I computed the net spin moment per atom and band gap on the k-point mesh for 13 crystals of three elements with PBE+U, using VASP 6.6.1, and collect the results in the following table. Gaps under 0.1 eV are given as zero.

```
crystal     structure  net moment per atom (μB)  gap on the k-point mesh (eV)
Y4MnO7           C2/m                      0.00                          1.91
Cs4V2O7      P6_3/mmc                      0.00                          3.62
EuPt2C2          Fddd                      1.39                          0.00
EuPt5Sn           R-3                      0.98                          0.00
Ca4Co2O7         Cmce                      0.00                          1.06
Eu3Ga4Si6       P-3m1                      1.62                          0.00
BaMnF5     P2_12_12_1                      0.57                          1.94
Fe5PO8             C2                      0.00                          0.11
NaVF4          P2_1/c                      0.33                          2.13
Gd2Ga2Ni3        Pmma                      2.08                          0.00
EuAl3Pd2       P6/mmm                      1.21                          0.00
Gd3YO6            R-3                      0.00                          3.97
Gd2Fe3Si6        Cmmm                      1.09                          0.00
```

Split into two groups, the table gives a mean band gap on the k-point mesh of 0.00 eV for the 4 crystals that contain europium and 1.64 eV for all others. Crystals with a larger band gap on the k-point mesh mostly have a smaller net spin moment per atom. I note an exception in BaMnF5 and Fe5PO8: BaMnF5 has the larger band gap on the k-point mesh (1.94 eV, against 0.11 eV for Fe5PO8), while its net spin moment per atom of 0.57 μB is larger than the 0.00 μB of Fe5PO8.